## Crystals of space group Im-3m compared by longitudinal speed of sound, formation energy and mean nearest-neighbour distance

The table lists longitudinal speed of sound, formation energy and mean nearest-neighbour distance for 10 crystals of space group Im-3m, calculated with PET-OMAD-S in UPET 0.3.1. Unlike the other columns, the mean atomic mass comes from the formula and was not calculated.

```json
[
  {"crystal": "Y3ScCu4", "longitudinal speed of sound (km/s)": 4.49, "formation energy (eV/atom)": -0.22, "mean nearest-neighbour distance (Å)": 2.922, "mean atomic mass (u)": 70.73},
  {"crystal": "Sc4CuAg3", "longitudinal speed of sound (km/s)": 4.58, "formation energy (eV/atom)": -0.27, "mean nearest-neighbour distance (Å)": 2.895, "mean atomic mass (u)": 70.87},
  {"crystal": "YSc3Cu4", "longitudinal speed of sound (km/s)": 4.90, "formation energy (eV/atom)": -0.24, "mean nearest-neighbour distance (Å)": 2.829, "mean atomic mass (u)": 59.74},
  {"crystal": "Sc4AgRh3", "longitudinal speed of sound (km/s)": 4.94, "formation energy (eV/atom)": -0.80, "mean nearest-neighbour distance (Å)": 2.795, "mean atomic mass (u)": 74.55},
  {"crystal": "Sc3AlIr4", "longitudinal speed of sound (km/s)": 4.85, "formation energy (eV/atom)": -0.98, "mean nearest-neighbour distance (Å)": 2.717, "mean atomic mass (u)": 116.34},
  {"crystal": "Sc3TiRu4", "longitudinal speed of sound (km/s)": 5.42, "formation energy (eV/atom)": -0.56, "mean nearest-neighbour distance (Å)": 2.710, "mean atomic mass (u)": 73.38},
  {"crystal": "ScAl3Ir4", "longitudinal speed of sound (km/s)": 5.27, "formation energy (eV/atom)": -0.95, "mean nearest-neighbour distance (Å)": 2.632, "mean atomic mass (u)": 111.85},
  {"crystal": "Ti4BeRu3", "longitudinal speed of sound (km/s)": 6.26, "formation energy (eV/atom)": -0.54, "mean nearest-neighbour distance (Å)": 2.620, "mean atomic mass (u)": 62.96},
  {"crystal": "Ti3Ru4Si", "longitudinal speed of sound (km/s)": 6.71, "formation energy (eV/atom)": -0.82, "mean nearest-neighbour distance (Å)": 2.602, "mean atomic mass (u)": 72.00},
  {"crystal": "Al3Ru4Ge", "longitudinal speed of sound (km/s)": 6.30, "formation energy (eV/atom)": -0.59, "mean nearest-neighbour distance (Å)": 2.574, "mean atomic mass (u)": 69.73}
]
```

Crystals with a higher longitudinal speed of sound mostly have a smaller mean nearest-neighbour distance. An exception appears with YSc3Cu4 (longitudinal speed of sound 4.90 km/s, mean nearest-neighbour distance 2.829 Å) and Sc3AlIr4 (longitudinal speed of sound 4.85 km/s, mean nearest-neighbour distance 2.717 Å): the crystal with the higher longitudinal speed of sound, YSc3Cu4, has the larger mean nearest-neighbour distance. The longitudinal speed of sound ranges from 4.49 km/s for Y3ScCu4 up to 6.71 km/s for Ti3Ru4Si. The 7 crystals that contain scandium have a mean longitudinal speed of sound of 4.92 km/s. The others average 6.42 km/s.